For 11 films that contain zinc I have computed the surface energy and mean nearest-neighbour distance with SevenNet-l3i5, using SevenNet 0.13.0. The results are collected in the table below.

| crystal | crystal structure | film | surface energy (J/m²) | mean nearest-neighbour distance (Å) |
|---|---|---|---|---|
| MgZnF4(100) | Cmmm | 13.4 Å | 0.45 | 2.00 |
| ZnCdTe2(11-20) | P3m1 | 6.7 Å | 0.16 | 2.68 |
| ZnHgSeS(11-20) | P3m1 | 8.1 Å | 0.15 | 2.43 |
| Zn4CdSe5(100) | I-4m2 | 6.2 Å | 0.36 | 2.46 |
| Mg4ZnO5(110) | I4/m | 9.4 Å | 1.46 | 2.04 |
| MnZn2Cu(110) | P4/mmm | 7.7 Å | 1.21 | 2.60 |
| TiZn3(111) | Cu3Au type | 4.5 Å | 1.18 | 2.66 |
| MgZn2Cd2Te5(010) | Imm2 | 4.5 Å | 0.17 | 2.68 |
| ZnAu(10-10) | NiAs type | 10.5 Å | 0.50 | 2.66 |
| Mg2Zn3TeSe4(11-20) | R3m | 6.2 Å | 0.34 | 2.49 |
| Zn3Te2S(100) | I-4m2 | 4.2 Å | 0.18 | 2.44 |

I find TiZn3(111) and MgZn2Cd2Te5(010) almost equal in mean nearest-neighbour distance (2.66 Å and 2.68 Å), yet far apart in surface energy (1.18 J/m² and 0.17 J/m²). For these crystals, mean nearest-neighbour distance and surface energy seem to vary independently of one another.